Minimum direct gap, mean nearest-neighbour distance and formation energy for a set of crystals that contain oxygen

We computed the minimum direct gap, mean nearest-neighbour distance and formation energy of 11 crystals that contain oxygen with PBEsol in VASP 6.6.1. The values are listed below.

```json
[
  {"crystal": "MgZn3O4", "structure": "P4/mmm", "minimum direct gap (eV)": 2.53, "mean nearest-neighbour distance (Å)": 2.12, "formation energy (eV/atom)": -1.74},
  {"crystal": "WSnO5", "structure": "C2", "minimum direct gap (eV)": 2.44, "mean nearest-neighbour distance (Å)": 1.90, "formation energy (eV/atom)": -1.92},
  {"crystal": "CaCdO2", "structure": "P-3m1", "minimum direct gap (eV)": 1.43, "mean nearest-neighbour distance (Å)": 2.27, "formation energy (eV/atom)": -2.03},
  {"crystal": "K3LiCr2O8", "structure": "P-3m1", "minimum direct gap (eV)": 2.87, "mean nearest-neighbour distance (Å)": 1.91, "formation energy (eV/atom)": -2.07},
  {"crystal": "LaAuO2", "structure": "P6_3/mmc", "minimum direct gap (eV)": 2.52, "mean nearest-neighbour distance (Å)": 2.10, "formation energy (eV/atom)": -2.23},
  {"crystal": "HfTiPb3O7", "structure": "I4mm", "minimum direct gap (eV)": 1.64, "mean nearest-neighbour distance (Å)": 2.12, "formation energy (eV/atom)": -2.24},
  {"crystal": "CaSO4", "structure": "I4_1/a", "minimum direct gap (eV)": 6.14, "mean nearest-neighbour distance (Å)": 1.65, "formation energy (eV/atom)": -2.28},
  {"crystal": "HfSiGe2O8", "structure": "P3m1", "minimum direct gap (eV)": 3.27, "mean nearest-neighbour distance (Å)": 1.70, "formation energy (eV/atom)": -2.35},
  {"crystal": "KHf2BiO6", "structure": "Fm-3m", "minimum direct gap (eV)": 0.95, "mean nearest-neighbour distance (Å)": 2.21, "formation energy (eV/atom)": -2.65},
  {"crystal": "LuAl2BiO6", "structure": "Fm-3m", "minimum direct gap (eV)": 2.48, "mean nearest-neighbour distance (Å)": 2.00, "formation energy (eV/atom)": -2.70},
  {"crystal": "LaTiAlPbO6", "structure": "F-43m", "minimum direct gap (eV)": 2.72, "mean nearest-neighbour distance (Å)": 2.07, "formation energy (eV/atom)": -2.91}
]
```

Among the crystals in the table, CaSO4 has the largest minimum direct gap (6.14 eV) and KHf2BiO6 has the smallest minimum direct gap (0.95 eV). In most cases, a larger minimum direct gap goes together with a smaller mean nearest-neighbour distance. A comparison of MgZn3O4 with WSnO5 runs against this tendency: MgZn3O4 has a larger minimum direct gap (2.53 eV against 2.44 eV), and yet its mean nearest-neighbour distance, 2.12 Å, is larger than the 1.90 Å of WSnO5.